### Results on ionisation energy and electron affinity for films with (110) faces

This report covers 14 films with (110) faces. Their ionisation energy and electron affinity were obtained from PBE calculations carried out in GPAW and are given in the following table. All calculations start from structures that had previously been relaxed with PBEsol.

```
crystal      crystal structure                    film  ionisation energy (eV)  electron affinity (eV)
TiSnS4(110)               Imma                   7.5 Å                    6.03                   5.436
AgCl(110)            rock salt                  15.4 Å                    5.49                   4.552
InN(110)           zinc blende                   5.3 Å                    5.15                   4.511
BeTe(110)          zinc blende                   5.9 Å                    5.40                   4.289
TiO2(110)             I4_1/amd                   6.7 Å                    6.50                   4.252
GaN(110)           zinc blende                  11.3 Å                    5.79                   4.123
GaBi(110)          zinc blende                   9.0 Å                    4.03                   3.938
ScPdSb(110)                  –  9 Å, Sb at the surface                    3.79                   3.716
ScInN2(110)             P4/mmm                   9.1 Å                    3.85                   3.712
SiO2(110)                    –  11 Å, O at the surface                    7.88                   3.600
ZnTe(110)          zinc blende                  19.3 Å                    5.10                   3.446
CsI(110)             CsCl type                  15.9 Å                    4.92                   1.404
BeO(110)              P4_2/mnm                  14.7 Å                    6.93                   0.970
NaC(110)              I4_1/acd                   4.7 Å                    4.63                   0.926
```

Among all entries, the ionisation energy is highest for SiO2(110), with 7.88 eV, and lowest for ScPdSb(110), with 3.79 eV. For these crystals, electron affinity and ionisation energy appear to vary independently of each other. Taking separately the 3 crystals that contain oxygen, one obtains a mean ionisation energy of 7.10 eV. The other crystals give a mean of 4.93 eV.